We take 20 crystals of space group Amm2 that contain silicon and compare their formation energy, mean nearest-neighbour distance and density, calculated with PET-OMat-S using UPET. The mean atomic mass column comes from the formula alone, not from the calculations.

| crystal | formation energy (eV/atom) | mean nearest-neighbour distance (Å) | density (g/cm³) | mean atomic mass (u) |
|---|---|---|---|---|
| PdIrSi | −0.51 | 2.3864 | 12.495 | 108.9 |
| NiPd3Pt2Si3 | −0.66 | 2.4180 | 11.225 | 94.7 |
| TaSi | −0.28 | 2.6677 | 10.777 | 104.5 |
| La2AuPt3Si4 | −0.96 | 2.6114 | 10.093 | 117.2 |
| Au4SiPbP4 | −0.03 | 2.3696 | 9.179 | 114.7 |
| HfWSi4 | −0.22 | 2.5712 | 8.636 | 79.1 |
| TaMoSi3Ge | −0.34 | 2.6745 | 8.238 | 72.3 |
| Zr2NbRu3Si3 | −0.84 | 2.5649 | 7.805 | 73.6 |
| La2Ni4SiGe3 | −0.72 | 2.5162 | 7.310 | 75.9 |
| FeNi3Si2 | −0.33 | 2.3536 | 7.281 | 48.0 |
| HfCoSi4 | −0.27 | 2.4641 | 6.824 | 58.3 |
| La2CoPdSi4 | −0.70 | 2.5518 | 6.080 | 69.4 |
| La2NiPdSi4 | −0.69 | 2.5731 | 6.020 | 69.4 |
| ZrTiPdSi3 | −0.55 | 2.6240 | 5.688 | 55.0 |
| ZrRuSi4 | −0.40 | 2.5227 | 5.629 | 50.8 |
| ZrPdSi4 | −0.27 | 2.6155 | 5.486 | 51.7 |
| Si3Ge2PbC2 | 0.50 | 2.1052 | 5.340 | 57.6 |
| ZrCoSi4 | −0.33 | 2.4669 | 5.085 | 43.7 |
| ZrTi7Si8 | −0.54 | 2.6062 | 4.409 | 40.7 |
| SiPN3 | −0.68 | 1.6704 | 3.045 | 20.2 |

Looking at mean nearest-neighbour distance, the range runs from 1.6704 Å for SiPN3 up to 2.6745 Å for TaMoSi3Ge. In this table, mean nearest-neighbour distance and formation energy show no clear relation. Same mean nearest-neighbour distance roughly, 2.6114 Å for La2AuPt3Si4 and 2.6155 Å for ZrPdSi4, but a clear gap in formation energy, −0.96 eV/atom against −0.27 eV/atom.

Whether all of these crystals can be made is not something these calculations show. Some exist only on paper so far.